**Table of electron affinity, ionisation energy and band gap for films that contain gallium**

This table holds electron affinity, ionisation energy and band gap for 14 films that contain gallium. The values come from PBE calculations run in CP2K. Before these calculations, the structures were relaxed with LDA.

<table>
<tr><th>crystal</th><th>crystal structure</th><th>film</th><th>electron affinity (eV)</th><th>ionisation energy (eV)</th><th>band gap (eV)</th></tr>
<tr><td>Ga3AsP2(11-20)</td><td>P3m1</td><td>5.8 Å</td><td>4.97</td><td>5.2</td><td>0.3</td></tr>
<tr><td>AlGaInN3(001)</td><td>P2_1</td><td>4.9 Å</td><td>4.41</td><td>5.8</td><td>1.3</td></tr>
<tr><td>Al2Ga3As2P3(11-20)</td><td>R3m</td><td>7.8 Å</td><td>4.25</td><td>5.4</td><td>1.2</td></tr>
<tr><td>Ga5AsP2N2(11-20)</td><td>R3m</td><td>7.2 Å</td><td>4.14</td><td>5.2</td><td>1.1</td></tr>
<tr><td>Ga2AsP(11-20)</td><td>R3m</td><td>7.8 Å</td><td>4.08</td><td>5.2</td><td>1.1</td></tr>
<tr><td>Ga2GeTe(11-20)</td><td>R3m</td><td>8.3 Å</td><td>4.02</td><td>4.6</td><td>0.6</td></tr>
<tr><td>GaAlSb2(11-20)</td><td>R3m</td><td>8.6 Å</td><td>3.99</td><td>4.6</td><td>0.6</td></tr>
<tr><td>GaAlP2(11-20)</td><td>P3m1</td><td>7.6 Å</td><td>3.97</td><td>5.8</td><td>1.8</td></tr>
<tr><td>Ga2InAs3(100)</td><td>Imm2</td><td>8.1 Å</td><td>3.88</td><td>4.9</td><td>1.0</td></tr>
<tr><td>GaInSb2(11-20)</td><td>P3m1</td><td>8.8 Å</td><td>3.78</td><td>4.7</td><td>1.0</td></tr>
<tr><td>GaInSbAs(11-20)</td><td>R3m</td><td>4.3 Å</td><td>3.64</td><td>5.0</td><td>1.4</td></tr>
<tr><td>Ga3AlN4(010)</td><td>Cm</td><td>6.3 Å</td><td>3.63</td><td>5.8</td><td>2.2</td></tr>
<tr><td>Ga3SbAsP(11-20)</td><td>P3m1</td><td>4.0 Å</td><td>3.55</td><td>5.1</td><td>1.5</td></tr>
<tr><td>GaInAsN(11-20)</td><td>R3m</td><td>3.7 Å</td><td>3.55</td><td>5.4</td><td>1.8</td></tr>
</table>

No crystal here exceeds the band gap of Ga3AlN4(010), which is 2.2 eV, and none falls below that of Ga3AsP2(11-20), which is 0.3 eV. There is a tendency for the band gap to be larger in crystals whose ionisation energy is higher. Ga3AsP2(11-20) and Ga2InAs3(100) go against this. The ionisation energy is 5.2 eV for Ga3AsP2(11-20) and 4.9 eV for Ga2InAs3(100), while the band gap is 0.3 eV for Ga3AsP2(11-20) and 1.0 eV for Ga2InAs3(100), so Ga3AsP2(11-20) has the smaller band gap despite its higher ionisation energy. Averaged over the 4 crystals that contain nitrogen, the band gap is 1.6 eV, against 1.1 eV for the rest.